The table lists formation energy, density and mean nearest-neighbour distance for 12 crystals of two elements, calculated with PBEsol in VASP 6.6.1. The atomic mass column is taken from the chemical formula alone.

| crystal | formation energy (eV/atom) | density (g/cm³) | mean nearest-neighbour distance (Å) | mean atomic mass (u) |
|---|---|---|---|---|
| CaPb (P4/mmm) | -0.5755 | 7.152 | 3.38 | 123.64 |
| CdPt3 (Cu3Au type) | -0.1666 | 18.361 | 2.82 | 174.41 |
| NbPd3 (I4/mmm) | -0.4665 | 11.447 | 2.74 | 103.04 |
| Pd3Pt2 (C2/m) | -0.0252 | 16.049 | 2.74 | 141.88 |
| SeS3 (Im-3m) | 0.3442 | 4.088 | 2.61 | 43.79 |
| VCo3 (I4/mmm) | -0.1528 | 8.943 | 2.46 | 56.94 |
| Fe3Co7 (Amm2) | 0.0653 | 9.119 | 2.44 | 58.01 |
| GeC (NiAs type) | 1.2858 | 6.720 | 2.19 | 42.32 |
| Mo3O (P-31c) | -0.3265 | 9.642 | 2.16 | 75.96 |
| ZrH (P4_2/mmc) | -0.4953 | 6.022 | 2.03 | 46.12 |
| Ni3B (Pnma) | -0.3028 | 8.528 | 2.01 | 46.72 |
| ZrO2 (P3_121) | -3.1873 | 2.714 | 1.96 | 41.07 |

The largest mean nearest-neighbour distance belongs to CaPb (3.38 Å), the smallest to ZrO2 (1.96 Å). A higher mean atomic mass is mostly found in crystals whose mean nearest-neighbour distance is larger. An exception: SeS3 has a larger mean nearest-neighbour distance than Mo3O (2.61 Å against 2.16 Å), while its mean atomic mass is lower (43.79 u against 75.96 u). The tendency also fails for GeC and Ni3B. With 2.19 Å against 2.01 Å, GeC has the larger mean nearest-neighbour distance, while its mean atomic mass is lower: 42.32 u against 46.72 u.